For 6 films that contain silicon, we calculated the minimum direct gap, electron affinity and ionisation energy with r2SCAN+D3(BJ), running VASP 6.6.1. Here is what came out. For the geometry, we relied on structures relaxed earlier with r2SCAN.

```
crystal	crystal structure	film	minimum direct gap (eV)	electron affinity (eV)	ionisation energy (eV)
SiGeO4(001)	P-42_1m	11.2 Å	1.65	5.029	6.7
SiO2(0001)	P3_221	10.9 Å	4.51	4.239	8.7
SiGe3(010)	Imm2	19.6 Å, H-capped	0.59	3.703	4.3
Mg2Si(110)	antifluorite	11.2 Å	0.74	3.477	4.1
NaAlSi(100)	P4/nmm	12.3 Å	0.24	3.275	3.4
Li2SiO3(110)	Cmc2_1	9.3 Å	4.99	1.037	6.0
```

As a rough rule here, the higher the ionisation energy, the larger the minimum direct gap. Compare SiGeO4(001) with Li2SiO3(110). The ionisation energy is higher for SiGeO4(001) (6.7 eV against 6.0 eV), but the minimum direct gap of SiGeO4(001) is smaller (1.65 eV against 4.99 eV).